**Crystals of space group P6_3/mmc, with calculated volume per atom and density of states near the Fermi level**

Calculations with PBE+D3(BJ) in VASP gave the volume per atom and density of states near the Fermi level of the 12 crystals of space group P6_3/mmc listed here.

| crystal | volume per atom (Å³) | DOS within 0.2 eV of the Fermi level (states/eV per atom) |
|---|---|---|
| BiTe | 40.45 | 0.82 |
| Mg2BiTe2 | 28.28 | 0.80 |
| SnC | 22.24 | 0.02 |
| RuS2 | 17.12 | 0.92 |
| NbTe2 | 24.89 | 0.81 |
| GaTe | 29.93 | 0.02 |
| PtS2 | 17.56 | 0.59 |
| RhSe2 | 19.49 | 0.74 |
| GeS2 | 18.07 | 0.37 |
| RuSe2 | 19.62 | 0.97 |
| SiS2 | 17.44 | 0.14 |
| Al | 15.84 | 0.39 |

Between the density of states near the Fermi level and the volume per atom, the table revealed no consistent tendency. With a density of states near the Fermi level of 0.82 states/eV per atom, BiTe was close to NbTe2 (0.81 states/eV per atom), but its volume per atom of 40.45 Å³ differed clearly from the 24.89 Å³ of NbTe2.